### Numerical experiment: band gaps of crystals of space group Fd-3m

In this experiment 10 crystals of space group Fd-3m were calculated with LDA in CP2K 2026.2, and their band gaps are set out below. Structural relaxation preceded these calculations and was done with PBE. The mean atomic mass is fixed by the composition and is not an outcome of the calculations.

| crystal | band gap (eV) | mean atomic mass (u) |
|---|---|---|
| CsAlO2 | 4.0 | 48 |
| Si3N4 | 3.2 | 20 |
| RbAlO2 | 3.0 | 36 |
| KAlO2 | 2.7 | 25 |
| AlTlO2 | 2.0 | 66 |
| NiO2 | 1.0 | 30 |
| Ti2C | 0.0 | 36 |
| CsSb2Se6 | 0.0 | 94 |
| Fe3O4 | 0.0 | 33 |
| Ni3O4 | 0.0 | 34 |

Each step down the group gives a higher value of band gap: KAlO2 2.7 eV, RbAlO2 3.0 eV, CsAlO2 4.0 eV. Ordering the crystals by mean atomic mass does not bring the band gap into any recognisable order. The 4 crystals that contain aluminium have a mean band gap of 2.9 eV, the remainder one of 0.7 eV.